## Calculated surface energy and mean nearest-neighbour distance of films with (11-20) faces that contain molybdenum

Each of the 12 films with (11-20) faces that contain molybdenum below appears with its surface energy and mean nearest-neighbour distance, computed with PET-OMAD-S in UPET.

| crystal | crystal structure | film | surface energy (J/m²) | mean nearest-neighbour distance (Å) |
|---|---|---|---|---|
| NaMoO2(11-20) | R-3m | 8.5 Å | 1.012 | 2.10 |
| Mo2O3(11-20) | R-3c | 9.3 Å | 1.742 | 2.01 |
| ZrMoN2(11-20) | P-6m2 | 7.4 Å | 1.812 | 2.11 |
| NbMoN2(11-20) | P-6m2 | 8.9 Å | 1.889 | 2.08 |
| ZrMoP2(11-20) | P-6m2 | 4.9 Å | 2.034 | 2.44 |
| MoN(11-20) | WC type | 10.0 Å | 2.089 | 2.11 |
| RuMo(11-20) | WC type | 6.9 Å | 2.897 | 2.58 |
| IrMo(11-20) | WC type | 4.1 Å | 3.032 | 2.53 |
| WMo2(11-20) | P-3m1 | 4.5 Å | 3.037 | 2.57 |
| Mo2N(11-20) | R-3m | 5.8 Å | 3.159 | 2.01 |
| TiMoC(11-20) | P3m1 | 6.0 Å | 3.344 | 2.03 |
| WMoC(11-20) | P3m1 | 7.6 Å | 3.384 | 2.06 |

In this set of crystals, the surface energy does not follow the mean nearest-neighbour distance in any clear way. Of all entries, WMoC(11-20) has the highest surface energy (3.384 J/m²) and NaMoO2(11-20) the lowest (1.012 J/m²). With almost equal mean nearest-neighbour distance, 2.08 Å for NbMoN2(11-20) and 2.06 Å for WMoC(11-20), the two differ clearly in surface energy: 1.889 J/m² against 3.384 J/m².